## Calculated values: ionisation energy, minimum direct gap and electron affinity of films that contain tellurium

Below are 12 films that contain tellurium with their ionisation energy, minimum direct gap and electron affinity. The values come from calculations with HSE06, run in VASP. Before these calculations, all crystal structures had been relaxed with PBEsol.

| crystal | crystal structure | film | ionisation energy (eV) | minimum direct gap (eV) | electron affinity (eV) |
|---|---|---|---|---|---|
| LaTeF(100) | P4/nmm | 6.4 Å | 4.510 | 1.604 | 2.91 |
| RhAsTe(001) | P2_13 | 6.2 Å | 5.168 | 0.839 | 4.36 |
| PdPtTe4(001) | P2_1/c | 6.6 Å | 5.191 | 0.817 | 4.64 |
| ZrInAgTe3(010) | P2_1/m | 8.2 Å | 5.254 | 1.242 | 4.13 |
| Sc2Sb2Te5Se(010) | Cm | 6.0 Å | 5.285 | 0.938 | 4.35 |
| HgTe(11-20) | wurtzite | 9.2 Å | 5.457 | 1.474 | 3.98 |
| CdHg2Te2Se(010) | – | 14 Å, Se at the surface | 5.637 | 1.036 | 4.60 |
| In2TeS(100) | Pmn2_1 | 4.2 Å | 5.684 | 1.805 | 4.09 |
| Ag6TeO6(11-20) | R-3 | 10.3 Å | 5.717 | 1.552 | 4.34 |
| MgHg2Te2S(100) | Imm2 | 4.5 Å | 5.718 | 1.842 | 3.88 |
| Zn2CdTe2Se(11-20) | P3m1 | 8.5 Å | 5.899 | 2.521 | 3.38 |
| Mg5Zn10Te9Se6(100) | – | 11 Å, Se at the surface | 5.983 | 2.479 | 3.50 |

The ionisation energy ranges from 4.510 eV for LaTeF(100) to 5.983 eV for Mg5Zn10Te9Se6(100). Where the minimum direct gap is larger, the ionisation energy is mostly higher as well.

Not every pair fits. For LaTeF(100) the minimum direct gap is 1.604 eV, for Sc2Sb2Te5Se(010) it is 0.938 eV, so LaTeF(100) has the larger minimum direct gap. Its ionisation energy, 4.510 eV, is still lower than that of Sc2Sb2Te5Se(010), 5.285 eV. Averaged over the 4 crystals that contain selenium, the ionisation energy is 5.701 eV. For the others it is 5.337 eV.